Using VASP and LAK, we calculated the densities of states near the Fermi level for 12 crystals that contain silicon, and the table shows the results. Before these calculations, the structures had been relaxed with PBEsol. The mean atomic mass is simply worked out from the formula, not calculated like the other properties.

\begin{tabular}{lrr}
\hline
crystal & mean atomic mass (u) & DOS within 0.2 eV of the Fermi level (states/eV per atom) \\
\hline
Li2Si (R-3m) & 13.99 & 0.17 \\
ZrSi2O (Cmmm) & 40.85 & 0.29 \\
SrCo2Si2 (I4/mmm) & 52.33 & 0.30 \\
TiNbSi2Ge2 (C2) & 57.03 & 0.25 \\
HfSiC2 (Pmm2) & 57.65 & 0.31 \\
TaSiC2 (P3m1) & 58.26 & 0.45 \\
NdMn2Si2 (I4/mmm) & 62.06 & 0.60 \\
Ta2VSi6 (C222) & 64.59 & 0.37 \\
Ti2TaWSi4 (Pmm2) & 71.61 & 0.38 \\
Si3Sn5 (P3m1) & 84.73 & 0.12 \\
PdPtIrSi3 (P4mm) & 96.33 & 0.54 \\
PdPtSiGe (Pmn2\_1) & 100.55 & 0.22 \\
\hline
\end{tabular}

NdMn2Si2 has the highest density of states near the Fermi level in the table, at 0.60 states/eV per atom, and Si3Sn5 the lowest, at 0.12 states/eV per atom. Whatever the density of states near the Fermi level, the mean atomic mass seems to go its own way in this table.